# Point defects in crystals that contain sulfur: maximum atomic spin moment and change in volume per atom

We ran HSE06 calculations in the unnamed plane-wave code for 10 point defects in crystals that contain sulfur, and the table gives their maximum atomic spin moment and change in volume per atom.

```
crystal    crystal structure                      defect  max. spin moment of an atom (μB)  change in volume (%)
BaTiS4                  C2/c  Nb-doped, cell of 48 atoms                               0.6                  0.43
ZnS                      R3m                       5% Sb                               0.3                  2.39
SiS2                   I-42d  Sb-doped, cell of 24 atoms                               0.1                  5.37
Mg2CdSeS2             Cmc2_1  Sb-doped, cell of 36 atoms                               0.3                  1.85
AgGaS2                 I-42d  Pb-doped, cell of 64 atoms                               0.1                  1.63
Mg2AlAgS4              I-42m  Na-doped, cell of 40 atoms                               0.1                  1.11
Ga2S3                   P6_1  Sb-doped, cell of 30 atoms                               0.3                  1.89
BeS              zinc blende  Ge-doped, cell of 54 atoms                               0.5                  1.00
Cu2ZnSnS4              I-42m  Fe-doped, cell of 32 atoms                               3.5                  0.11
SnS                     Pnma  Rh-doped, cell of 32 atoms                               0.6                 -2.28
```

Crystals with a larger change in volume per atom mostly have a smaller maximum atomic spin moment. The tendency does not hold for ZnS with 5% Sb and Pb-doped AgGaS2. The change in volume per atom of ZnS with 5% Sb is larger, at 2.39 % against 1.63 %, but its maximum atomic spin moment is larger: 0.3 μB against 0.1 μB. Sb-doped SiS2 tops the table in change in volume per atom with 5.37 %, while Rh-doped SnS comes last with -2.28 %.